Below are 20 crystals of three elements. For each, the table gives elastic constant C44 and band gap as calculated with PBEsol in VASP 6.6.1.

| crystal | structure | C44 (GPa) | band gap (eV) |
|---|---|---|---|
| HfSi5N8 | F-43m | 189.73 | 3.2 |
| NiCuSi | half-Heusler | 20.14 | 0.0 |
| W3Mo2C5 | P-6m2 | 301.69 | 0.0 |
| Cs5Sr2Sb3 | I4/mmm | 8.12 | 0.4 |
| In2CuAg | P-6m2 | 24.77 | 0.0 |
| TiGaNi2 | Heusler | 103.22 | 0.0 |
| Mg2CdAg | Heusler | 50.35 | 0.0 |
| InAgSe2 | P3m1 | 8.41 | 0.0 |
| CoRuSi | half-Heusler | 41.79 | 0.0 |
| SrMoS4 | I4_1/a | 12.31 | 0.7 |
| Hf3InN4 | Pm-3m | 90.07 | 0.0 |
| Li2InCu | Heusler | 46.34 | 0.0 |
| Y3GaN4 | P-43m | 47.33 | 0.4 |
| AlAgCl4 | P-42c | 4.13 | 3.4 |
| Al3SbP2 | P3m1 | 32.36 | 0.1 |
| MgNi3B | Pm-3m | 24.38 | 0.0 |
| ZnIn2Te4 | I-4 | 21.41 | 0.8 |
| LaYS3 | P3m1 | 42.44 | 2.0 |
| B2PN | P-4m2 | 249.04 | 0.3 |
| Al4GaSb5 | I-4 | 37.23 | 1.0 |

For elastic constant C44, the top value is 301.69 GPa, for W3Mo2C5. The bottom value is 4.13 GPa, for AlAgCl4. Sorting by elastic constant C44 does not put the band gap in any clear order. Similar elastic constant C44 does not mean similar band gap here. CoRuSi and LaYS3 have 41.79 GPa and 42.44 GPa, but 0.0 eV and 2.0 eV. The 4 crystals that contain nitrogen have a mean elastic constant C44 of 144.04 GPa. The others have a mean elastic constant C44 of 48.69 GPa.

Measured band gaps are usually larger than those from PBEsol.